I ran PBEsol+SOC calculations in Elk for 7 crystals of two elements. The table gives their band gap, effective electron mass and effective hole mass. I took structures that had already been relaxed with PBEsol. Unlike the other columns, the mean atomic mass is fixed by the formula.

```
crystal	structure	band gap (eV)	electron mass (mₑ)	hole mass (mₑ)	mean atomic mass (u)
SiC	zinc blende	1.240	0.288	0.492	20
SnC	zinc blende	0.761	0.078	0.180	65
NaI	rock salt	3.265	0.255	0.653	75
NaBr	rock salt	3.910	0.307	0.905	51
Na2Se	antifluorite	1.872	0.225	0.686	42
NaCl	rock salt	4.979	0.389	1.251	29
Rb2Se	antifluorite	1.727	0.308	2.429	83
```

Crystals with a larger effective electron mass mostly have a larger effective hole mass as well. It is a tendency, not a strict rule. Against this, SiC has a larger effective electron mass than Na2Se (0.288 mₑ against 0.225 mₑ). Its effective hole mass, 0.492 mₑ, is smaller than that of Na2Se, 0.686 mₑ. Moving one element down its group, we get NaCl 1.251 mₑ, NaBr 0.905 mₑ, NaI 0.653 mₑ. The effective hole mass is lower at each step. With 0.307 mₑ and 0.308 mₑ, NaBr and Rb2Se are close in effective electron mass. In effective hole mass they are not, at 0.905 mₑ against 2.429 mₑ. The effective hole mass ranges from 0.180 mₑ for SnC to 2.429 mₑ for Rb2Se.